Listed below are the mean nearest-neighbour distance and density of states near the Fermi level of 7 sheets that contain oxygen, as calculated with PBE using GPAW 26.7.0.

| crystal | mean nearest-neighbour distance (Å) | DOS within 0.2 eV of the Fermi level (states/eV per atom) |
|---|---|---|
| CuPbO2 | 2.063 | 0.24 |
| TaO2 | 2.088 | 0.91 |
| ZnIn2O4 | 2.058 | 0.18 |
| TaBiSe2O2 | 2.367 | 0.24 |
| TaNb2O6 | 2.010 | 0.18 |
| NiO | 1.916 | 0.64 |
| CuSnO2 | 2.031 | 0.26 |

For the crystals in the table, the mean nearest-neighbour distance gives no clear indication of the density of states near the Fermi level.